### Crystals that contain selenium and their minimum direct gap and effective hole mass

For 8 crystals that contain selenium, the minimum direct gap and effective hole mass were calculated with AM05, using VASP. The results are given in the following table. Before these calculations, the structures were relaxed with r2SCAN. Unlike the other columns, the mean atomic mass was derived from the formula of each crystal rather than calculated.

| crystal | mean atomic mass (u) | minimum direct gap (eV) | hole mass (mₑ) |
|---|---|---|---|
| Sr2Au2SeSF2 (P4mm) | 89.78 | 0.331 | 0.4 |
| Ga2HgSe4 (I-4) | 93.70 | 0.980 | 0.2 |
| Sr2Cu2SeSF2 (P4mm) | 56.42 | 1.393 | 0.7 |
| MgCd5Te4Se2 (P3m1) | 104.56 | 0.454 | 0.2 |
| Al3CuP2Se2 (P-4m2) | 45.55 | 0.970 | 0.5 |
| CaSeO4 (I4_1/a) | 30.51 | 3.684 | 6.4 |
| La2ScAlSe6 (Fm-3m) | 82.36 | 0.809 | 0.4 |
| ZnCdSe2 (P-4m2) | 83.93 | 0.766 | 0.2 |

On the whole, the mean atomic mass decreased as the effective hole mass increased, so that crystals with a larger effective hole mass mostly had a lower mean atomic mass. A comparison of Sr2Au2SeSF2 and ZnCdSe2 gave a contrary result: Sr2Au2SeSF2 had a larger effective hole mass (0.4 mₑ, against 0.2 mₑ for ZnCdSe2), but its mean atomic mass was higher (89.78 u, against 83.93 u).